The following table gathers 6 crystals that contain oxygen, together with their minimum direct gap and effective electron mass as calculated at the r2SCAN+D3(BJ)-ATM+SOC level in the unnamed code.

```
crystal                    minimum direct gap (eV)  electron mass (mₑ)
H4CN2O (Pnma)                                 5.79                0.91
Li2ZrTeO6 (R3)                                4.14                0.77
KAgO (I4/mmm)                                 2.02                0.62
LaAlO3 (cubic perovskite)                     4.09                0.55
KLiO (I4/mmm)                                 1.98                0.52
NaTaO3 (cubic perovskite)                     3.34                0.42
```

The effective electron mass is largest for H4CN2O, at 0.91 mₑ, and smallest for NaTaO3, at 0.42 mₑ. Crystals with a larger minimum direct gap tend to have a larger effective electron mass as well. Not every pair follows the trend. Compare LaAlO3 and KAgO: the minimum direct gap is 4.09 eV for LaAlO3 and 2.02 eV for KAgO, while the effective electron mass is 0.55 mₑ and 0.62 mₑ, so here the effective electron mass is smaller for the crystal whose minimum direct gap is larger. In minimum direct gap, Li2ZrTeO6 and LaAlO3 hardly differ (4.14 eV against 4.09 eV). In effective electron mass, however, they do: 0.77 mₑ for Li2ZrTeO6, 0.55 mₑ for LaAlO3.